# Calculated lattice parameter c and mean nearest-neighbour distance of crystals of space group Pmm2 that contain sulfur

For 11 crystals of space group Pmm2 that contain sulfur, GPAW calculations at the PBE+D3(BJ) level give the lattice parameter c and mean nearest-neighbour distance shown below.

```
crystal     c (Å)  mean nearest-neighbour distance (Å)
VW2MoS8     5.463                                 2.38
VW3S8       5.466                                 2.38
WMo3S8      5.456                                 2.40
W3MoS8      5.460                                 2.40
NbWMo2S8    5.529                                 2.41
NbW3S8      5.531                                 2.41
TaW3S8      5.534                                 2.42
WMo3Se2S6   5.505                                 2.42
W2SeS3      5.509                                 2.43
TiSiS2      6.062                                 2.45
Mo3SnSe4S4  5.955                                 2.47
```

As lattice parameter c rises, mean nearest-neighbour distance mostly rises too. Against this tendency, the lattice parameter c of VW2MoS8 exceeds that of WMo3S8 (5.463 Å against 5.456 Å), while its mean nearest-neighbour distance is smaller: 2.38 Å against 2.40 Å. Lattice parameter c rises at each step down the group: VW3S8 5.466 Å, NbW3S8 5.531 Å, TaW3S8 5.534 Å. The lattice parameter c is largest for TiSiS2, at 6.062 Å, and smallest for WMo3S8, at 5.456 Å.